### Results for crystals with the antifluorite structure: bulk modulus and lattice parameter a

This memo collects calculated bulk modulus and lattice parameter a for 8 crystals with the antifluorite structure. The calculations were run with PET-MAD-S 1.6 in UPET 0.3.1. No calculation was needed for the mean atomic mass, since it follows from the formula.

```
crystal  bulk modulus (GPa)  mean atomic mass (u)   a (Å)
Mg2Ge                  55.0                 40.41  6.3671
Mg2Si                  61.2                 25.56  6.3301
In2Pt                  88.3                141.57  6.4076
Cd2C                   96.6                 78.94  5.8293
Ga2Pt                 109.0                111.51  5.9484
Zn2Pt                 112.4                108.61  5.9292
Al2Pt                 126.4                 83.01  5.9141
Zn2C                  151.2                 47.59  5.1314
```

The bulk modulus ranges from 55.0 GPa for Mg2Ge to 151.2 GPa for Zn2C. The bulk modulus and the lattice parameter a mostly move in opposite directions. A crystal with a higher bulk modulus usually has a smaller lattice parameter a. Comparing Zn2Pt with Cd2C shows an exception. The bulk modulus of Zn2Pt is higher (112.4 GPa against 96.6 GPa), while its lattice parameter a is larger (5.9292 Å against 5.8293 Å). For Al2Pt 126.4 GPa, Ga2Pt 109.0 GPa, In2Pt 88.3 GPa, where a single element moves down its group, the bulk modulus goes down at each step.